## Values of minimum direct gap, mean nearest-neighbour distance and density in a set of crystals that contain lithium

For 16 crystals that contain lithium, the minimum direct gap, mean nearest-neighbour distance and density were calculated with WC using SIESTA, and the results are collected below. The mean atomic mass was obtained from the formula of each crystal, not calculated.

```
crystal     structure  minimum direct gap (eV)  mean nearest-neighbour distance (Å)  mean atomic mass (u)  density (g/cm³)
LiBeBi         P4/nmm                      0.4                                2.715                  75.0             6.60
Li2NbBiO6         R-3                      1.3                                1.983                  41.2             5.91
LiInO2       I4_1/amd                      2.3                                2.187                  38.4             5.74
RbLiCu2Te2      P-3m1                      0.9                                2.821                  79.1             5.53
NaLiCu2Te2      P-3m1                      1.0                                2.753                  68.7             5.53
KLiCu2Te2       P-3m1                      1.0                                2.796                  71.4             5.22
Li6PbO5          I4mm                      1.5                                1.967                  27.4             4.45
Li8PbO6           R-3                      2.3                                1.951                  23.9             4.17
LiNbO3           C2/c                      3.6                                1.952                  29.6             4.07
Li2ZrF6         P-31m                      6.8                                2.025                  24.3             3.62
Li2LuCl5         I4/m                      4.5                                2.419                  45.8             3.37
Li2CuCl3        P-3m1                      2.7                                2.537                  30.6             3.09
LiCl        rock salt                      6.5                                2.540                  21.2             2.15
LiAlS2           P3m1                      1.4                                2.247                  24.5             2.05
NaLiS2           P3m1                      1.1                                2.471                  23.5             2.02
LiCl         wurtzite                      5.7                                2.387                  21.2             1.68
```

The mean atomic mass is usually lower where the minimum direct gap is larger. Li2LuCl5 runs against this trend: its minimum direct gap is larger than that of NaLiS2 (4.5 eV against 1.1 eV), yet its mean atomic mass is higher (45.8 u against 23.5 u). Averaged over the 4 crystals that contain chlorine, the minimum direct gap is 4.8 eV, against 2.0 eV for the rest.